# Crystals of space group I-4m2 that contain phosphorus and their band gap, elastic constant C11 and elastic constant C13

The table that follows gathers 19 crystals of space group I-4m2 that contain phosphorus together with their band gap, elastic constant C11 and elastic constant C13. The values are not measured but calculated, with PBEsol as implemented in VASP 6.6.1.

```
crystal	band gap (eV)	C11 (GPa)	C13 (GPa)
GaIn2Bi2P	0.000	73.24	35.8
AlIn2Sb2P	0.197	94.03	40.8
In5As4P	0.000	100.33	45.7
In5SbP4	0.000	104.13	47.1
In2BAs2P	0.000	114.34	56.8
Ga3In2As4P	0.152	120.74	49.0
AlIn4P5	0.958	124.96	55.4
Al2In3P5	1.211	132.49	59.0
SrLiGaP2	0.658	139.32	29.0
AlGa4As4P	0.902	140.26	52.5
AlGa2As2P	1.271	143.12	54.4
Al2InP3	1.461	143.20	61.9
Al3AsP2	1.353	148.96	62.2
Al2GaP3	1.454	159.95	64.2
AlGa2P3	1.476	162.49	62.2
AlGa2P2N	0.617	195.31	79.0
InB2AsP2	0.000	209.08	70.0
InB2P3	0.000	216.04	74.7
InB2PN2	0.000	360.50	128.0
```

Among the crystals that contain aluminium, of which there are 10, the band gap averages 1.090 eV, while among the rest it averages 0.090 eV. Between band gap and elastic constant C11 the table shows no evident connection.

Some of these crystals exist only on paper, and calculations of this kind cannot settle whether all of them can be made.